Table of formation energy, density and volume per atom: crystals that contain bismuth

Calculated with MACE-MPA-0 in MACE: formation energy, density and volume per atom of 13 crystals that contain bismuth. Unlike the other columns, the mean atomic mass needs no calculation. The formula fixes it.

| crystal | formation energy (eV/atom) | mean atomic mass (u) | density (g/cm³) | volume per atom (Å³) |
|---|---|---|---|---|
| AgBi2 (Cmcm) | 0.07 | 175.3 | 9.868 | 29.49 |
| InBi (CsCl type) | 0.06 | 161.9 | 9.139 | 29.42 |
| Cu3Bi2PS6 (P-3m1) | -0.05 | 69.3 | 6.195 | 18.58 |
| CuBiSe2 (R3m) | -0.15 | 107.6 | 6.495 | 27.52 |
| BiSbTe2Se (Cm) | -0.26 | 133.0 | 6.524 | 33.85 |
| BaSrBi3Sb3 (P-4m2) | -0.44 | 152.1 | 7.847 | 32.20 |
| LiBiO3 (R-3) | -1.34 | 52.8 | 6.738 | 13.01 |
| TaBi2SbO8 (Immm) | -1.87 | 70.7 | 8.002 | 14.68 |
| ScGaBi2O6 (R3) | -2.09 | 62.9 | 7.746 | 13.48 |
| ScBiO3 (cubic perovskite) | -2.19 | 60.4 | 7.347 | 13.65 |
| Ca2TaBiO6 (P4/mmm) | -2.33 | 56.6 | 6.190 | 15.19 |
| Sc3BiSe2O4 (Amm2) | -2.48 | 56.6 | 5.821 | 16.14 |
| Al3BiO6 (Cm) | -2.51 | 38.6 | 5.291 | 12.11 |

AgBi2 has the highest formation energy in the table, 0.07 eV/atom. Al3BiO6 has the lowest, -2.51 eV/atom. As a rule, where the mean atomic mass is higher, the formation energy is higher too. The tendency does not always hold. For BaSrBi3Sb3, the mean atomic mass is higher than for Cu3Bi2PS6 (152.1 u against 69.3 u), and still its formation energy is lower (-0.44 eV/atom against -0.05 eV/atom).